**Band gap and ionisation energy computed for films that contain silicon**

The data set contains 13 films that contain silicon. For each, the band gap and ionisation energy were calculated with PBEsol, using SIESTA. Structural relaxation was carried out separately, with PBE, before the properties were computed.

| crystal | crystal structure | film | band gap (eV) | ionisation energy (eV) |
|---|---|---|---|---|
| SiO2(001) | P4_2/mnm | 5.4 Å | 3.96 | 8.0 |
| HfSiO4(010) | Cmmm | 6.6 Å | 1.95 | 7.3 |
| In2Si2O7(110) | C2/m | 10.5 Å | 1.93 | 7.2 |
| Al2Ga2SiO8(001) | C2/m | 15.0 Å | 1.55 | 6.7 |
| MgSiO3(11-20) | R3c | 7.3 Å | 3.46 | 6.6 |
| Sc2TiSiO7(010) | Cm | 8.8 Å | 3.79 | 6.3 |
| ZnSiN2(11-20) | P3m1 | 4.6 Å | 1.19 | 5.7 |
| Si2Ge(11-20) | P3m1 | 3.9 Å, H-capped | 2.12 | 5.0 |
| Si2GeSnC2(010) | Cm | 3.5 Å | 1.22 | 4.9 |
| Si6GeC(11-20) | P3m1 | 7.4 Å | 0.51 | 4.9 |
| SiSnC2(11-20) | P3m1 | 8.4 Å | 0.27 | 4.8 |
| SiGe(010) | Imm2 | 5.9 Å, H-capped | 1.59 | 4.7 |
| Si3Ge(100) | C2 | 6.8 Å, H-capped | 0.58 | 4.3 |

- In general, a higher ionisation energy is accompanied by a larger band gap, with some exceptions.
- The tendency does not hold for Al2Ga2SiO8(001) and Si2Ge(11-20). Although the ionisation energy of Al2Ga2SiO8(001) is higher (6.7 eV compared with 5.0 eV), its band gap, 1.55 eV, is smaller than that of Si2Ge(11-20), 2.12 eV.
- Although their ionisation energy is almost equal, 6.7 eV for Al2Ga2SiO8(001) and 6.6 eV for MgSiO3(11-20), the band gap differs markedly: 1.55 eV against 3.46 eV.
- For the 6 crystals that contain oxygen, the ionisation energy averages 7.0 eV. The other crystals average 4.9 eV.
- Within the table, the ionisation energy is highest for SiO2(001), at 8.0 eV, and lowest for Si3Ge(100), at 4.3 eV.